Comparing point defects in crystals that contain aluminium by distance to the site's neighbours and change in volume per atom

The table below lists the distance to the site's neighbours and change in volume per atom of 10 point defects in crystals that contain aluminium, all calculated with PET-OMat-S in UPET 0.3.1.

<table>
<tr><th>crystal</th><th>crystal structure</th><th>defect</th><th>mean distance to neighbours (Å)</th><th>change in volume (%)</th></tr>
<tr><td>AlIn2Sb3</td><td>I-4m2</td><td>Co-doped, cell of 30 atoms</td><td>2.5568</td><td>−1.34</td></tr>
<tr><td>HfAl2</td><td>cubic Laves</td><td>6.25% Au</td><td>2.6143</td><td>0.15</td></tr>
<tr><td>GaAl3N4</td><td>P3m1</td><td>Zn-doped, cell of 32 atoms</td><td>2.0138</td><td>0.62</td></tr>
<tr><td>Al3PN2</td><td>P3m1</td><td>25% C</td><td>1.9548</td><td>1.31</td></tr>
<tr><td>Al5As4P</td><td>R3m</td><td>Cd-doped, cell of 30 atoms</td><td>2.6235</td><td>1.45</td></tr>
<tr><td>Zn2Al3InO8</td><td>Cm</td><td>Ti-doped, cell of 28 atoms</td><td>1.9449</td><td>2.28</td></tr>
<tr><td>Al2Co</td><td>P-3m1</td><td>25% Zn</td><td>2.7351</td><td>2.99</td></tr>
<tr><td>AlFe3</td><td>Cu3Au type</td><td>16.7% Pd</td><td>2.6187</td><td>4.09</td></tr>
<tr><td>ZrAl3</td><td>I4/mmm</td><td>16.7% Hg</td><td>2.9784</td><td>5.14</td></tr>
<tr><td>AlGaB3N5</td><td>R3m</td><td>20% O</td><td>2.0029</td><td>12.09</td></tr>
</table>

Among these crystals, AlGaB3N5 with 20% O has the largest change in volume per atom (12.09 %). The smallest value, −1.34 %, is found for Co-doped AlIn2Sb3. Comparing change in volume per atom and distance to the site's neighbours in this table, no clear relation between the two appears.